We look at the electron affinity and band gap of 14 films that contain phosphorus. The numbers are calculated, not measured. The method is TPSS, and the program is VASP. The atomic positions and cells had already been relaxed with PBEsol.

| crystal | crystal structure | film | electron affinity (eV) | band gap (eV) |
|---|---|---|---|---|
| Al2Ga4SbAsP4(11-20) | – | 8 Å, As at the surface | 4.147 | 1.028 |
| Al5As2P3(11-20) | R3m | 7.9 Å | 4.343 | 1.303 |
| Al3AsP2(010) | Imm2 | 5.9 Å | 5.152 | 0.236 |
| AlGa2In2P5(010) | Imm2 | 4.0 Å | 3.615 | 1.768 |
| BP(10-10) | wurtzite | 8.3 Å | 4.374 | 0.718 |
| AlGa2SbP2(11-20) | – | 8 Å, Sb at the surface | 4.094 | 0.935 |
| Al2PN(11-20) | R3m | 6.9 Å | 3.747 | 1.547 |
| Ga3In2As4P(100) | I-4m2 | 8.2 Å | 3.876 | 1.032 |
| In3As2P(110) | C222_1 | 11.4 Å | 3.841 | 1.079 |
| Al2Ga4BiSbP4(11-20) | – | 8 Å, Bi at the surface | 3.900 | 0.887 |
| GaIn4Sb2P3(11-20) | R3m | 6.4 Å | 4.522 | 0.413 |
| Al3Ga2As3P2(100) | Imm2 | 5.9 Å | 5.042 | 0.229 |
| AlPO4(100) | I-4 | 10.1 Å | 4.163 | 4.277 |
| GaAlP2(11-20) | P3m1 | 7.7 Å | 3.871 | 1.873 |

Look at the band gap and the electron affinity side by side. Where the band gap is larger, the electron affinity is mostly smaller. AlPO4(100) and In3As2P(110) do not fit the tendency. AlPO4(100) has a larger band gap (4.277 eV, against 1.079 eV for In3As2P(110)). Its electron affinity is larger all the same (4.163 eV, against 3.841 eV). The range of the electron affinity runs from 3.615 eV for AlGa2In2P5(010) to 5.152 eV for Al3AsP2(010).